Here we look at 7 crystals of the NiAs type. Their density of states near the Fermi level, lattice parameter a and density were calculated with PW91, using VASP, and are collected in the table.

\begin{tabular}{lrrr}
\hline
crystal & DOS within 0.2 eV of the Fermi level (states/eV per atom) & a (Å) & density (g/cm³) \\
\hline
SiC & 0.1 & 2.87 & 3.9 \\
AuSn & 0.3 & 4.42 & 11.0 \\
SiGe & 0.4 & 3.83 & 4.5 \\
ScSe & 0.7 & 3.80 & 4.9 \\
ScTe & 0.8 & 4.14 & 5.6 \\
NbRh & 0.8 & 3.94 & 8.9 \\
NbPt & 1.0 & 4.09 & 12.3 \\
\hline
\end{tabular}

Looking down the lattice parameter a column, the largest value belongs to AuSn (4.42 Å) and the smallest to SiC (2.87 Å). Crystals with a higher density mostly have a larger lattice parameter a as well. Check ScSe and SiGe for yourself. ScSe has the higher density (4.9 g/cm³, against 4.5 g/cm³ for SiGe), yet its lattice parameter a (3.80 Å) is smaller than that of SiGe (3.83 Å).